### Results for films that contain europium: mean nearest-neighbour distance and maximum atomic spin moment

The following 9 films that contain europium are shown with mean nearest-neighbour distance and maximum atomic spin moment. The calculations used PBE and were run in VASP 6.6.1.

```
crystal          crystal structure    film  mean nearest-neighbour distance (Å)  max. spin moment of an atom (μB)
EuMg(110)                CsCl type  11.3 Å                                3.386                              6.68
Eu2TeS(110)                 P4/mmm   6.2 Å                                2.956                              6.66
EuAl4(100)                  I4/mmm   4.3 Å                                2.797                              6.63
EuGe2(11-20)                P6/mmm   6.6 Å                                2.778                              6.58
EuCd2As2(0001)               P-3m1   7.3 Å                                2.773                              6.61
EuAl2Si2(11-20)              P-3m1   6.3 Å                                2.598                              6.59
EuO(001)                 rock salt   5.1 Å                                2.353                              6.56
Eu2O3(0001)                  P-3m1  11.9 Å                                2.344                              6.09
EuSnN2(11-20)                 P3m1   3.8 Å                                2.101                              6.35
```

EuMg(110) has the largest mean nearest-neighbour distance in the table, 3.386 Å. EuSnN2(11-20) has the smallest mean nearest-neighbour distance, 2.101 Å. A larger mean nearest-neighbour distance goes with a larger maximum atomic spin moment in most cases here. EuGe2(11-20) and EuCd2As2(0001) go against this. The mean nearest-neighbour distance of EuGe2(11-20) is larger, 2.778 Å against 2.773 Å. Yet its maximum atomic spin moment is smaller, 6.58 μB against 6.61 μB.